Results for films that contain iron: surface energy and net spin moment per atom

For 9 films that contain iron, the surface energy and net spin moment per atom were computed at the PBEsol level with GPAW 26.7.0. The table gives the results.

```json
[
  {"crystal": "Fe2PdPt(100)", "crystal structure": "I4/mmm", "film": "5.7 Å", "surface energy (J/m²)": 2.325, "net moment per atom (μB)": 1.73},
  {"crystal": "Fe2TeSe(11-20)", "crystal structure": "P-6m2", "film": "7.8 Å", "surface energy (J/m²)": 0.789, "net moment per atom (μB)": 0.75},
  {"crystal": "Fe5Ni2(100)", "crystal structure": "C2/m", "film": "4.1 Å", "surface energy (J/m²)": 2.639, "net moment per atom (μB)": 2.13},
  {"crystal": "FeW3(110)", "crystal structure": "Fm-3m", "film": "4.4 Å", "surface energy (J/m²)": 3.109, "net moment per atom (μB)": 0.33},
  {"crystal": "HfFe6Ge6(10-11)", "crystal structure": "P6/mmm", "film": "11.3 Å", "surface energy (J/m²)": 1.718, "net moment per atom (μB)": 0.73},
  {"crystal": "ZnCrFeCo(110)", "crystal structure": "F-43m", "film": "6.1 Å", "surface energy (J/m²)": 1.987, "net moment per atom (μB)": 1.44},
  {"crystal": "Nb2CrFe(110)", "crystal structure": "P4/mmm", "film": "6.5 Å", "surface energy (J/m²)": 2.745, "net moment per atom (μB)": 0.44},
  {"crystal": "FeNi(001)", "crystal structure": "Pmma", "film": "4.3 Å", "surface energy (J/m²)": 2.369, "net moment per atom (μB)": 1.78},
  {"crystal": "RbFe2As2(101)", "crystal structure": "I4/mmm", "film": "10.7 Å", "surface energy (J/m²)": 0.984, "net moment per atom (μB)": 0.50}
]
```

Of all entries, Fe5Ni2(100) has the largest net spin moment per atom, 2.13 μB, and FeW3(110) the smallest, 0.33 μB. Sorting the crystals by net spin moment per atom gives no recognizable pattern in the surface energy.